Single layers: density of states near the Fermi level and work function

Given: the density of states near the Fermi level and work function of 12 single layers, as calculated with PBEsol in VASP. All crystal structures had first been relaxed with PBE.

```
crystal,DOS within 0.2 eV of the Fermi level (states/eV per atom),work function (eV)
ReMoS4,0.5,4.52
TaWSe2S2,0.5,5.62
TiWSe4,0.5,5.56
ZrWSe4,0.5,5.59
TaNb2S6,0.5,5.42
ReMoSe4,0.5,4.37
Pt3Ge5Se5S3,0.4,4.26
ReMoTe4,0.4,4.48
TaFeSe4,0.3,4.79
TiSnSe4,0.2,5.85
ZrSnSe4,0.2,5.93
TaNb2O6,0.2,5.37
```

ZrSnSe4 has the largest work function in the table, 5.93 eV. Pt3Ge5Se5S3 has the smallest work function, 4.26 eV. Here the density of states near the Fermi level does not follow the work function in any clear pattern. Those that contain rhenium, 3 in all, average 4.46 eV in work function. The remaining crystals average 5.38 eV.